Calculations with B3LYP in VASP give the band gaps of the 8 crystals of space group R32 listed below. All calculations start from structures that had been relaxed with PBE. Unlike the other columns, the mean atomic mass comes from the chemical formula, not from the calculations.

| crystal | mean atomic mass (u) | band gap (eV) |
|---|---|---|
| ZrAl2PbO6 | 44.8 | 3.8 |
| YInO3 | 50.3 | 4.4 |
| BaZrAl2O6 | 37.9 | 4.8 |
| YGaO3 | 41.3 | 5.0 |
| SrZrAl2O6 | 32.9 | 5.4 |
| CaZrAl2O6 | 28.1 | 5.6 |
| MgZrAl2O6 | 26.5 | 5.7 |
| YAlO3 | 32.8 | 6.2 |

Of all entries, YAlO3 shows the largest band gap and ZrAl2PbO6 the smallest band gap. As a rule, though not without exceptions, a higher mean atomic mass goes with a smaller band gap in this table.

The tendency does not hold for YInO3 and ZrAl2PbO6. The mean atomic mass of YInO3 is higher (50.3 u against 44.8 u), but its band gap is larger (4.4 eV against 3.8 eV). The series MgZrAl2O6 5.7 eV, CaZrAl2O6 5.6 eV, SrZrAl2O6 5.4 eV, BaZrAl2O6 4.8 eV replaces one element by the next one down its group. The band gap decreases at every step.